### Table of formation energy, band gap, lattice parameter a and density for crystals of space group P-4m2 that contain oxygen

For 6 crystals of space group P-4m2 that contain oxygen, the formation energy, band gap, lattice parameter a and density given here were calculated with r2SCAN+D3(BJ), using the unnamed code.

| crystal | formation energy (eV/atom) | band gap (eV) | a (Å) | density (g/cm³) |
|---|---|---|---|---|
| TaAlO4 | -3.01 | 3.5 | 3.37 | 7.7 |
| ScTaO4 | -3.38 | 3.1 | 3.48 | 7.7 |
| YTaO4 | -3.37 | 2.9 | 3.56 | 8.2 |
| ZrHf2WO8 | -3.20 | 0.0 | 3.56 | 9.8 |
| Zr2HfWO8 | -3.19 | 0.0 | 3.57 | 8.7 |
| Zr3WO8 | -3.18 | 0.0 | 3.57 | 7.5 |

Taken as a whole, the table shows a tendency for the lattice parameter a to be smaller in crystals whose band gap is larger.